VASP 6.6.1 calculations at the PBE+U level were carried out for 9 crystals of four elements, and the resulting formation energy and maximum atomic spin moment are tabulated below. The mean atomic mass is not a result of the calculations but follows directly from the formula.

| crystal | structure | formation energy (eV/atom) | max. spin moment of an atom (μB) | mean atomic mass (u) |
|---|---|---|---|---|
| Sr2VOF6 | Cc | -3.68 | 1.03 | 35.62 |
| KNiSi2O6 | C2/c | -2.46 | 1.70 | 25.00 |
| Ca2NiB6O12 | R-3 | -2.83 | 1.81 | 18.84 |
| Cr4Co3CuO12 | R3 | -1.66 | 2.85 | 32.02 |
| CrTeO4F | C2/c | -1.83 | 2.90 | 37.51 |
| Cr2AgPbF9 | C2/c | -2.70 | 2.92 | 45.39 |
| FeSi2Pb2O7 | P-42_1m | -2.43 | 3.73 | 53.20 |
| Sr3VFeO7 | I4mm | -2.73 | 4.16 | 40.14 |
| NaMnWO4 | P4_122 | -2.10 | 4.58 | 46.54 |

Of all entries, the maximum atomic spin moment is largest for NaMnWO4 (4.58 μB) and smallest for Sr2VOF6 (1.03 μB). Crystals with a higher mean atomic mass tend to have a larger maximum atomic spin moment as well. This tendency is not followed by Sr2VOF6 and Ca2NiB6O12. Although Sr2VOF6 has the higher mean atomic mass (35.62 u against 18.84 u), its maximum atomic spin moment is smaller (1.03 μB against 1.81 μB).